Films with (11-20) faces: surface energy and mean nearest-neighbour distance

For 13 films with (11-20) faces, the surface energy and mean nearest-neighbour distance were calculated with PET-OMAD-S+D3(BJ) using UPET 0.3.1, and the results are collected in the following table.

\begin{tabular}{lrrrr}
\hline
crystal & crystal structure & film & surface energy (J/m²) & mean nearest-neighbour distance (Å) \\
\hline
GaAlN2(11-20) & P3m1 & 9.5 Å & 2.53 & 1.86 \\
GaInO3(11-20) & R3c & 10.5 Å & 1.64 & 1.95 \\
Ga2InAs2P(11-20) & P3m1 & 8.1 Å & 0.85 & 2.41 \\
GaInSbAs(11-20) & P3m1 & 4.3 Å & 0.67 & 2.51 \\
Hg5Te2Se2S(11-20) & R3m & 6.6 Å & 0.39 & 2.61 \\
Cd2SeS(11-20) & R3m & 4.2 Å & 0.52 & 2.48 \\
Zn2SeS(11-20) & P3m1 & 7.8 Å & 0.65 & 2.29 \\
AlGeP(11-20) & P3m1 & 7.8 Å & 1.30 & 2.35 \\
Zn2Cd2TeS3(11-20) & P3m1 & 6.1 Å & 0.49 & 2.37 \\
AlN(11-20) & wurtzite & 9.3 Å & 2.85 & 1.84 \\
ZnCdSeS(11-20) & R3m & 6.1 Å & 0.67 & 2.35 \\
Zn4CdTe2Se3(11-20) & R3m & 8.3 Å & 0.49 & 2.47 \\
CdSnO3(11-20) & R-3 & 11.0 Å & 1.53 & 2.07 \\
\hline
\end{tabular}

The surface energy and the mean nearest-neighbour distance tend to move in opposite directions: most crystals with a higher surface energy have a smaller mean nearest-neighbour distance. The comparison of GaInSbAs(11-20) with Zn2Cd2TeS3(11-20) runs against this pattern. Although GaInSbAs(11-20) has a higher surface energy (0.67 J/m² versus 0.49 J/m²), its mean nearest-neighbour distance of 2.51 Å is larger than that of Zn2Cd2TeS3(11-20) (2.37 Å). Grouping the table shows a difference in surface energy: a mean of 2.23 J/m² for the 3 crystals that contain aluminium, and 0.79 J/m² for the rest. Of all the entries, Hg5Te2Se2S(11-20) shows the lowest surface energy and AlN(11-20) the highest, with values of 0.39 J/m² and 2.85 J/m² respectively.